**Calculated elastic constant C11 and Poisson's ratio for crystals of space group P-6m2**

The values in the table are computed ones: the elastic constant C11 and Poisson's ratio of 13 crystals of space group P-6m2, from PET-MAD-S 1.6 runs in UPET. We list the mean atomic mass as well, but it is fixed by the formula and not computed in these runs.

```
crystal     C11 (GPa)  Poisson's ratio  mean atomic mass (u)
LiScSe2         57.42            0.386                    52
MgCdSe2         75.17            0.370                    74
LaPtSb         149.64            0.351                   152
Cs3Br2Cl        16.13            0.312                    99
RbPb2PBr2       41.55            0.294                   115
KSr2AsBr2       42.56            0.268                    75
Zr2W3N5        467.28            0.255                    80
Li2Be2SbAs     155.69            0.246                    38
Zr4AlSiN2      245.94            0.231                    56
TiAlWC         311.50            0.213                    68
TiTaN2         561.94            0.203                    64
K2Be2SbAs      105.87            0.198                    49
TiNb2MoN4      489.47            0.196                    48
```

Crystals with a higher Poisson's ratio tend to have a lower elastic constant C11, though this is not a strict rule. The tendency does not hold for Zr2W3N5 and K2Be2SbAs. The Poisson's ratio of Zr2W3N5 is higher, 0.255 compared with 0.198, but its elastic constant C11, 467.28 GPa, is higher than that of K2Be2SbAs, 105.87 GPa. In the elastic constant C11 column the two ends are TiTaN2 and Cs3Br2Cl: TiTaN2 has the highest elastic constant C11 with 561.94 GPa, and Cs3Br2Cl the lowest elastic constant C11 with 16.13 GPa. If we split the table into the 4 crystals that contain nitrogen and the rest, the mean elastic constant C11 comes out at 441.16 GPa and 106.17 GPa respectively. Not all of these crystals need be possible to make. Calculations like these cannot settle that, and some of the structures exist only on paper.